This data set lists the density of states near the Fermi level, lattice parameter a and maximum zone-centre phonon frequency without LO shift of 9 crystals of the CsCl type, all calculated with PW91 in SIESTA.

```
crystal  DOS within 0.2 eV of the Fermi level (states/eV per atom)  a (Å)  max. phonon at Γ, no LO shift (cm⁻¹)
ZnCu                                                          0.24  2.937                                199.96
IrSi                                                          1.14  3.012                                165.67
AlRu                                                          0.82  3.014                                310.65
AlIr                                                          0.26  3.023                                293.92
GaRu                                                          0.93  3.039                                199.35
FePd                                                          1.41  3.052                                138.51
LiAu                                                          0.23  3.124                                374.74
LiAg                                                          0.29  3.152                                294.12
TiPd                                                          1.56  3.173                                170.41
```

The highest density of states near the Fermi level in the table belongs to TiPd, at 1.56 states/eV per atom. The lowest belongs to LiAu, at 0.23 states/eV per atom. Crystals with a higher density of states near the Fermi level mostly have a lower maximum zone-centre phonon frequency without LO shift, though not in every case. Compare AlRu with ZnCu. Although AlRu has the higher density of states near the Fermi level (0.82 states/eV per atom, against 0.24 states/eV per atom for ZnCu), its maximum zone-centre phonon frequency without LO shift of 310.65 cm⁻¹ is higher than the 199.96 cm⁻¹ of ZnCu.